**Computed density of states near the Fermi level, work function and mean nearest-neighbour distance of films that contain copper**

We calculated density of states near the Fermi level, work function and mean nearest-neighbour distance for 8 films that contain copper with optB88-vdW in CP2K 2026.2, and the results are collected in the table below.

```
crystal         crystal structure                    film  DOS within 0.2 eV of the Fermi level (states/eV per atom)  work function (eV)  mean nearest-neighbour distance (Å)
Al2CuAgPt(001)                  –  9 Å, Pt at the surface                                                      0.425                 4.8                                 2.51
Al2NiCuAg(001)                  –  9 Å, Ni at the surface                                                      0.369                 4.7                                 2.41
AlCu2Sn(10-10)                  –  7 Å, Al at the surface                                                      0.392                 4.3                                 2.51
Al2CuAgAu(001)                  –  9 Å, Au at the surface                                                      0.312                 4.6                                 2.55
Al2CuAg2(001)                   –  9 Å, Ag at the surface                                                      0.304                 4.4                                 2.63
CuSn(10-10)                     –  7 Å, Sn at the surface                                                      0.758                 4.4                                 2.58
Al2Cu(101)                 I4/mcm                   3.7 Å                                                      0.503                 4.5                                 2.50
Cu2AuSn(10-10)                  –  7 Å, Au at the surface                                                      0.541                 5.3                                 2.56
```

There is no obvious pattern connecting work function with density of states near the Fermi level in the table. If we split the table, the 4 crystals that contain silver come to 0.352 states/eV per atom on average for density of states near the Fermi level, and the remaining ones to 0.548 states/eV per atom.